Overview of shortest interatomic distance and c/a ratio in crystals of two elements

For 9 crystals of two elements, the shortest interatomic distance and c/a ratio were calculated with PBEsol in the unnamed plane-wave code. The results are given below. Mean atomic masses are taken from the chemical formulas, not from the calculations.

| crystal | structure | shortest distance (Å) | c/a | mean atomic mass (u) |
|---|---|---|---|---|
| TaAs | I4_1md | 2.593 | 3.378 | 127.9 |
| Al3Pt2 | P-3m1 | 2.499 | 1.233 | 94.2 |
| HfS2 | rutile | 2.491 | 0.606 | 80.9 |
| TaS2 | CdI2 type | 2.445 | 1.706 | 81.7 |
| MoS2 | 2H-MoS2 type | 2.380 | 3.766 | 53.4 |
| Ta2C | P-3m1 | 2.178 | 1.590 | 124.6 |
| PbS2 | I4/mcm | 2.081 | 1.229 | 90.4 |
| ZrO2 | P4_2/nmc | 2.074 | 1.444 | 41.1 |
| TeO2 | P4_12_12 | 1.911 | 1.544 | 53.2 |

The mean atomic mass and the c/a ratio show no clear relation in this table. The mean atomic mass is almost equal for MoS2 and TeO2, at 53.4 u and 53.2 u. Their c/a ratio differs clearly, with 3.766 against 1.544.